The data set covers 10 crystals that contain aluminium. For each of them it gives the formation energy and minimum direct gap, calculated with PBE using GPAW 26.7.0.

| crystal | formation energy (eV/atom) | minimum direct gap (eV) |
|---|---|---|
| AlGaSbP (P3m1) | -0.29 | 0.208 |
| Al3SbAs2 (I-4m2) | -0.35 | 1.100 |
| GaAlAs2 (Pmn2_1) | -0.41 | 0.900 |
| Al8GaInAs10 (Cm) | -0.44 | 1.203 |
| ScAlIn2N4 (P4mm) | -0.48 | 0.788 |
| AlInS3 (R-3c) | -0.68 | 1.045 |
| AlAgSeS (I2_12_12_1) | -0.69 | 1.475 |
| Sc2AlInN4 (C2/m) | -1.06 | 1.857 |
| ScAlN2 (R-3m) | -1.47 | 2.565 |
| LaLuAl2O6 (Imm2) | -3.20 | 4.452 |

Of all entries, LaLuAl2O6 has the largest minimum direct gap (4.452 eV) and AlGaSbP the smallest (0.208 eV). Crystals with a larger minimum direct gap mostly have a lower formation energy, though not every pair follows this. Against this tendency, Al3SbAs2 has a larger minimum direct gap than ScAlIn2N4 (1.100 eV against 0.788 eV) but a higher formation energy (-0.35 eV/atom against -0.48 eV/atom). Of the entries, 3 contain gallium. Their mean minimum direct gap is 0.770 eV, while the remaining crystals average 1.897 eV.